## Crystals that contain titanium: effective electron mass and band gap

We calculate the effective electron mass and band gap of 9 crystals that contain titanium with r2SCAN in Quantum ESPRESSO and collect the values in the table below. The structures come from a prior relaxation with PBE. The mean atomic mass is not a result of the calculations but follows from the formula.

| crystal | structure | mean atomic mass (u) | electron mass (mₑ) | band gap (eV) |
|---|---|---|---|---|
| Ba2SrTi3O9 | P4mm | 43.3 | 0.68 | 2.3 |
| ZrTiS4 | P4/nbm | 44.6 | 0.77 | 0.6 |
| TiSiC2 | P3m1 | 25.0 | 1.14 | 0.8 |
| NaLaTi2O6 | Amm2 | 35.4 | 0.86 | 2.6 |
| TiSiO4 | Cmmm | 23.3 | 0.87 | 1.6 |
| CaTiO3 | cubic perovskite | 27.2 | 0.60 | 2.4 |
| TiSi3O8 | Cmmm | 21.7 | 0.70 | 2.6 |
| Ba2ZrTiO6 | Amm2 | 51.0 | 0.76 | 3.3 |
| ZrTiO4 | P4/nbm | 33.8 | 3.24 | 3.4 |

The effective electron mass peaks at 3.24 mₑ for ZrTiO4 and bottoms out at 0.60 mₑ for CaTiO3. Knowing the mean atomic mass tells us little about the effective electron mass here.

These results say nothing about whether every crystal here can actually be made. Some are known only from calculations.